The table lists volume per atom, band gap and effective electron mass for 13 crystals of space group I-42m that contain oxygen, calculated with r2SCAN in VASP.

| crystal | volume per atom (Å³) | band gap (eV) | electron mass (mₑ) |
|---|---|---|---|
| MgZn3O4 | 11.840 | 1.838 | 0.25 |
| HfSn3O8 | 11.348 | 2.495 | 0.26 |
| LaAl2SbO6 | 10.646 | 2.081 | 0.30 |
| Zn2AgBO4 | 10.430 | 0.912 | 0.30 |
| BaAl2SnO6 | 10.938 | 1.376 | 0.32 |
| NaLaGe2O6 | 10.654 | 1.877 | 0.32 |
| LaLuIn2O6 | 13.478 | 2.852 | 0.34 |
| Li3BiO4 | 11.857 | 1.880 | 0.53 |
| BaSrZr2O6 | 14.415 | 4.029 | 0.70 |
| SrCaZr2O6 | 13.561 | 4.322 | 0.88 |
| LuScIn2O6 | 12.832 | 2.256 | 1.13 |
| Rb3TaO8 | 16.748 | 3.793 | 1.35 |
| KLaZr2O6 | 13.894 | 4.218 | 3.86 |

Band gap and volume per atom tend to move together here. Crystals with a larger band gap mostly show a larger volume per atom. Compared with MgZn3O4, LaAl2SbO6 has a larger band gap (2.081 eV against 1.838 eV) but a smaller volume per atom (10.646 Å³ against 11.840 Å³), contrary to the tendency. A second exception is SrCaZr2O6 against Rb3TaO8: the band gap of SrCaZr2O6 is larger (4.322 eV against 3.793 eV), yet its volume per atom is smaller (13.561 Å³ against 16.748 Å³). Mean volume per atom: 13.957 Å³ for the 3 crystals that contain zirconium, 12.077 Å³ for the remaining ones.